# Calculated maximum atomic spin moment, Fermi velocity and density of states near the Fermi level of crystals that contain palladium

The values in this table come from PBEsol calculations in the unnamed plane-wave code and cover the maximum atomic spin moment, Fermi velocity and density of states near the Fermi level of 12 crystals that contain palladium.

| crystal | max. spin moment of an atom (μB) | mean Fermi velocity (×10⁵ m/s) | DOS within 0.2 eV of the Fermi level (states/eV per atom) |
|---|---|---|---|
| LiMnPd2 (Heusler) | 3.79 | 6.37 | 0.29 |
| MnPd2Sb (Heusler) | 3.93 | 5.38 | 0.43 |
| MnInPd2 (Heusler) | 3.97 | 7.08 | 0.47 |
| MnPd (CsCl type) | 3.88 | 6.02 | 0.56 |
| FePd (P4/mmm) | 2.90 | 4.75 | 0.63 |
| VPd3 (I4/mmm) | 0.32 | 2.91 | 0.83 |
| MnCoNiPd (Pmm2) | 3.22 | 2.69 | 0.85 |
| CoPd (WC type) | 1.96 | 3.43 | 1.00 |
| Fe3Pd (Cu3Au type) | 2.70 | 3.20 | 1.09 |
| CoPd2Rh (C2/m) | 2.04 | 2.90 | 1.33 |
| NiPd (C2/m) | 0.82 | 2.40 | 1.52 |
| NiPd (I4_1/amd) | 0.80 | 2.55 | 1.57 |

Crystals with a higher Fermi velocity mostly have a larger maximum atomic spin moment as well. CoPd departs from this tendency: its Fermi velocity is higher than that of MnCoNiPd (3.43 ×10⁵ m/s against 2.69 ×10⁵ m/s), yet its maximum atomic spin moment is smaller (1.96 μB against 3.22 μB). The 5 crystals that contain manganese have a mean maximum atomic spin moment of 3.76 μB, the others a mean of 1.65 μB.